Films with (110) faces: surface energy and mean nearest-neighbour distance

This brief covers 10 films with (110) faces. For each, it gives surface energy and mean nearest-neighbour distance. The values come from PET-OMat-S calculations run in UPET 0.3.1.

```
crystal,crystal structure,film,surface energy (J/m²),mean nearest-neighbour distance (Å)
KTlI2(110),P4/mmm,12.2 Å,0.09,3.57
SrZn2N2(110),P2/m,7.6 Å,0.22,2.06
CuInS2(110),I-42d,7.9 Å,0.40,2.31
GaAs(110),zinc blende,12.2 Å,0.55,2.47
LiMgAs(110),half-Heusler,6.6 Å,0.66,2.63
GaP(110),zinc blende,17.3 Å,0.74,2.37
Sc3InN4(110),P4/mmm,6.8 Å,1.00,2.22
FePt(110),P4/mmm,9.5 Å,2.22,2.63
Ti3Co2NiSi3(110),Amm2,3.5 Å,2.22,2.32
ZrN(110),rock salt,9.7 Å,2.25,2.21
```

In this set, the surface energy does not follow the mean nearest-neighbour distance in any clear way. By mean nearest-neighbour distance, CuInS2(110) and Ti3Co2NiSi3(110) are almost equal, at 2.31 Å and 2.32 Å. By surface energy, they are not, at 0.40 J/m² and 2.22 J/m².